This table gives calculated values of the net spin moment per atom and density of states near the Fermi level for 8 films that contain cobalt. The calculations used LDA as implemented in GPAW. The calculations start from structures that had already been relaxed with PBEsol.

```
crystal         crystal structure                    film  net moment per atom (μB)  DOS within 0.2 eV of the Fermi level (states/eV per atom)
CoRu(001)                       –  8 Å, Ru at the surface                     0.883                                                      1.760
CoRh(10-10)                  R-3m                   3.8 Å                     1.218                                                      1.687
Co4SiGe(010)               P2_1/m                   3.7 Å                     0.777                                                      1.306
FeCo3(111)             Cu3Au type                   4.0 Å                     1.884                                                      1.028
AlCoCuW(110)                 P4mm                   7.9 Å                     0.120                                                      0.861
FeCo2NiB4(010)                  –  8 Å, Ni at the surface                     0.112                                                      0.694
SrCo2As2(101)              I4/mmm                   7.4 Å                     0.000                                                      0.571
CoRuSi2(100)                 P2_1                   9.1 Å                     0.000                                                      0.488
```

Crystals with a higher density of states near the Fermi level tend to have a larger net spin moment per atom as well. CoRu(001) and FeCo3(111) go against this tendency. The density of states near the Fermi level of CoRu(001) is higher (1.760 states/eV per atom against 1.028 states/eV per atom), while its net spin moment per atom is smaller: 0.883 μB against 1.884 μB.